The table lists the effective electron mass, formation energy and effective hole mass of 6 crystals of space group P3, calculated with r2SCAN in GPAW. These calculations say nothing about whether every crystal listed can be made. Some of them exist only on paper.

| crystal | electron mass (mₑ) | formation energy (eV/atom) | hole mass (mₑ) |
|---|---|---|---|
| Cd6Te4SeS | 0.104 | -0.6180 | 0.26 |
| Zn6Te4SeS | 0.147 | -0.6551 | 0.29 |
| Mg6Te4SeS | 0.231 | -1.2057 | 0.54 |
| Si3CO8 | 0.570 | -2.3505 | 1.73 |
| Si3GeO8 | 0.608 | -2.5982 | 1.88 |
| Ba2SrSi6N2O12 | 0.511 | -2.8545 | 2.05 |

Sorted by formation energy, the crystals stand in exactly the reverse order of that by effective hole mass. The largest effective hole mass belongs to Ba2SrSi6N2O12 (2.05 mₑ), the smallest effective hole mass to Cd6Te4SeS (0.26 mₑ).